# Calculated mean nearest-neighbour distance and maximum zone-centre phonon frequency without LO shift of crystals of two elements

For 9 crystals of two elements, the mean nearest-neighbour distance and maximum zone-centre phonon frequency without LO shift listed here were obtained from calculations with PBE+D3(BJ), carried out in CP2K.

| crystal | mean nearest-neighbour distance (Å) | max. phonon at Γ, no LO shift (cm⁻¹) |
|---|---|---|
| SiGe3 (P3m1) | 2.428 | 397.4 |
| Al3Cu (I4/mmm) | 2.734 | 351.6 |
| HgSe2 (Pa-3) | 2.546 | 253.4 |
| CdO (rock salt) | 2.374 | 249.9 |
| AuBr (I4_1/amd) | 2.449 | 240.9 |
| ZnTe (wurtzite) | 2.645 | 187.8 |
| Ag2Hg (P6/mmm) | 2.788 | 157.2 |
| SrSe (rock salt) | 3.114 | 137.5 |
| HgTe (zinc blende) | 2.849 | 111.3 |

Of the crystals in the table, SiGe3 has the highest maximum zone-centre phonon frequency without LO shift, at 397.4 cm⁻¹, and HgTe the lowest, at 111.3 cm⁻¹. Taken as a whole, the table shows a smaller mean nearest-neighbour distance for crystals whose maximum zone-centre phonon frequency without LO shift is higher. An exception is found in Al3Cu and AuBr. The maximum zone-centre phonon frequency without LO shift of Al3Cu is higher (351.6 cm⁻¹ against 240.9 cm⁻¹), but its mean nearest-neighbour distance, at 2.734 Å, is larger than that of AuBr, at 2.449 Å. A mean maximum zone-centre phonon frequency without LO shift of 174.0 cm⁻¹ is found for the 3 crystals that contain mercury, and one of 260.9 cm⁻¹ for all other crystals in the table.